## Computed minimum direct gaps for crystals of space group Pmm2

The minimum direct gaps of 12 crystals of space group Pmm2 were computed with HSE06 in VASP. The table collects the results. Structural relaxation had been done with r2SCAN before these calculations. Mean atomic masses are taken from the formulas, not from the calculations.

| crystal | mean atomic mass (u) | minimum direct gap (eV) |
|---|---|---|
| Al6Sb5P | 66.81 | 1.30 |
| YSc3Al2N6 | 30.15 | 1.55 |
| ZrTi2Pb3O9 | 63.50 | 3.61 |
| ZnCdHg2Te4 | 136.17 | 0.73 |
| GaInSbP | 84.32 | 0.35 |
| Al3BAsP3 | 32.45 | 1.58 |
| LiTi2AlO6 | 22.57 | 4.66 |
| In6Sb5P | 110.72 | 0.16 |
| CaZr2PbO6 | 52.57 | 4.59 |
| YSc2InN4 | 43.71 | 1.82 |
| Sc3Al2InN6 | 32.31 | 2.16 |
| Ga6Sb5P | 88.18 | 0.64 |

The mean atomic mass tends to fall as the minimum direct gap rises. For ZrTi2Pb3O9 and YSc3Al2N6 the order is not as expected. ZrTi2Pb3O9 has a larger minimum direct gap (3.61 eV against 1.55 eV) and a higher mean atomic mass (63.50 u against 30.15 u). At 4.66 eV, the minimum direct gap of LiTi2AlO6 is the largest in the set. The minimum direct gap of In6Sb5P is the smallest, at 0.16 eV.